# Crystals of space group P-3m1: Debye temperature, Young's modulus, bulk modulus and elastic constant C44

For this report, the Debye temperature, Young's modulus, bulk modulus and elastic constant C44 of 12 crystals of space group P-3m1 were calculated with PET-OMAD-S using UPET 0.3.1, and the results are collected in the following table.

```
crystal	elastic Debye temperature (K)	Young's modulus (GPa)	bulk modulus (GPa)	C44 (GPa)
Ta2NbC3	517	378.17	296	195.76
HfTiTaN3	513	350.59	277	193.84
ZrTaN2	568	408.63	267	177.94
ZrHf2C2N	550	397.94	236	183.38
Nb4W5	300	203.54	224	78.40
Sc5InN6	746	326.75	196	115.38
YSc5N6	832	369.86	195	157.29
YIn2N3	477	222.41	161	78.54
NbSnC2	411	159.65	136	69.53
CuAuSn2	204	76.26	85	36.45
CaBe2As2	439	116.65	72	37.02
SnPb2S3	217	65.58	53	46.39
```

The bulk modulus and the elastic constant C44 appear to be linked, since a higher bulk modulus generally comes with a higher elastic constant C44 in this set. One exception can be seen when comparing Nb4W5 with YSc5N6. Although Nb4W5 has the higher bulk modulus (224 GPa against 195 GPa), its elastic constant C44 of 78.40 GPa is lower than that of YSc5N6, which is 157.29 GPa. Likewise, when CuAuSn2 is compared with SnPb2S3, the bulk modulus is higher for CuAuSn2 (85 GPa rather than 53 GPa), and yet its elastic constant C44 is lower (36.45 GPa rather than 46.39 GPa). The 3 crystals that contain tantalum have a mean bulk modulus of 280 GPa, compared with 151 GPa for the rest. The two ends of the range of bulk modulus are Ta2NbC3, with the highest bulk modulus of 296 GPa, and SnPb2S3, with the lowest bulk modulus of 53 GPa.